The table below gives the density, bulk modulus, mean nearest-neighbour distance and formation energy of 12 crystals of space group Imma, calculated with PET-OMat-S in UPET 0.3.1.

```
crystal,density (g/cm³),bulk modulus (GPa),mean nearest-neighbour distance (Å),formation energy (eV/atom)
Hf2SiN4,8.92,207,2.005,-1.2325
YScN2,5.10,170,2.340,-1.8130
CrAlCdS4,3.85,80,2.444,-0.8390
HfCoNi,12.06,173,2.562,-0.4207
HfSnS4,4.91,37,2.567,-0.9279
TiSnSe4,5.19,32,2.617,-0.6777
Mg4TeSeS2,3.67,60,2.701,-1.1608
YAl4,3.43,74,2.774,-0.3468
SrFePt,9.60,89,2.838,-0.2727
YZnIn,6.64,60,2.992,-0.3804
KPbP,5.31,30,3.246,-0.0157
KPbBi,6.82,24,3.531,-0.2624
```

Crystals with a larger mean nearest-neighbour distance tend, on the whole, to have a lower bulk modulus. For SrFePt and HfSnS4 the tendency is reversed. The mean nearest-neighbour distance is 2.838 Å for SrFePt and 2.567 Å for HfSnS4, while the bulk modulus is 89 GPa and 37 GPa, so that the bulk modulus of SrFePt is higher despite its larger mean nearest-neighbour distance. The highest bulk modulus belongs to Hf2SiN4 (207 GPa), and the lowest bulk modulus to KPbBi (24 GPa).